Calculated elastic constant C11, volume per atom and elastic constant C44 of crystals that contain cobalt

The following 10 crystals that contain cobalt were calculated with MACE-MPA-0, using MACE 0.3.16. For each crystal the table shows the elastic constant C11, volume per atom and elastic constant C44.

| crystal | structure | C11 (GPa) | volume per atom (Å³) | C44 (GPa) |
|---|---|---|---|---|
| Co2Cu3AgSn2 | R3m | 102 | 14.75 | 2.73 |
| FeCo2S4 | spinel | 258 | 14.32 | 55.49 |
| Nb3Co3SiGe2 | P-6 | 258 | 14.02 | 132.12 |
| NbAlCoRh | P4mm | 307 | 14.00 | 91.83 |
| AlCoCuIr | F-43m | 234 | 12.77 | 117.34 |
| Co3Pt | Cu3Au type | 326 | 12.26 | 144.48 |
| FeCo6Pt | P4/mmm | 265 | 11.77 | 124.67 |
| CoNi6Pt | P4/mmm | 310 | 11.62 | 130.73 |
| CoNiCu | I4mm | 301 | 11.31 | 108.88 |
| YZrCo6B4 | P6/mmm | 367 | 10.53 | 144.52 |

Co2Cu3AgSn2 has the largest volume per atom in the table (14.75 Å³), and YZrCo6B4 the smallest (10.53 Å³). The elastic constant C11 and the volume per atom tend to move in opposite directions here: a higher elastic constant C11 usually comes with a smaller volume per atom. The trend does not hold for Co3Pt and CoNiCu. The elastic constant C11 is 326 GPa for Co3Pt and 301 GPa for CoNiCu, while the volume per atom is 12.26 Å³ and 11.31 Å³ respectively, so the volume per atom of Co3Pt is larger.